Calculated values of the volume per atom, density and band gap are reported for 14 crystals of space group R-3 that contain tin. All calculations were performed with Quantum ESPRESSO 7.5 at the PBEsol level.

| crystal | volume per atom (Å³) | density (g/cm³) | band gap (eV) |
|---|---|---|---|
| Ni5AuSn6 | 17.60 | 9.455 | 0.0 |
| La2PtSnO6 | 13.60 | 8.396 | 0.0 |
| TaSn2BiO6 | 14.43 | 8.323 | 1.9 |
| SnPb6S7 | 25.33 | 7.428 | 0.0 |
| La2SnPbO6 | 15.88 | 7.317 | 2.3 |
| Sn | 30.21 | 6.524 | 0.0 |
| BaSnO3 | 16.10 | 6.272 | 2.8 |
| MnSnO3 | 11.93 | 6.170 | 0.0 |
| Mo6SnS8 | 17.94 | 5.869 | 0.0 |
| SrSnO3 | 14.64 | 5.771 | 2.9 |
| MgSnO3 | 11.37 | 5.581 | 2.7 |
| Na2SnTeO6 | 11.78 | 5.473 | 1.2 |
| CaSnO3 | 13.33 | 5.151 | 3.1 |
| CdSnF6 | 15.35 | 4.666 | 3.9 |

- For the series MgSnO3 2.7 eV, CaSnO3 3.1 eV, SrSnO3 2.9 eV, BaSnO3 2.8 eV, obtained by moving one element down its group, the steps in band gap do not all have the same sign.
- A larger band gap is generally accompanied by a lower density, although the trend is not strict.
- One counterexample is found in TaSn2BiO6, whose band gap is larger than that of MnSnO3 (1.9 eV against 0.0 eV) while its density is higher (8.323 g/cm³ against 6.170 g/cm³).

No conclusion on whether each of these crystals can be made is drawn from these calculations. Some of them exist only as models.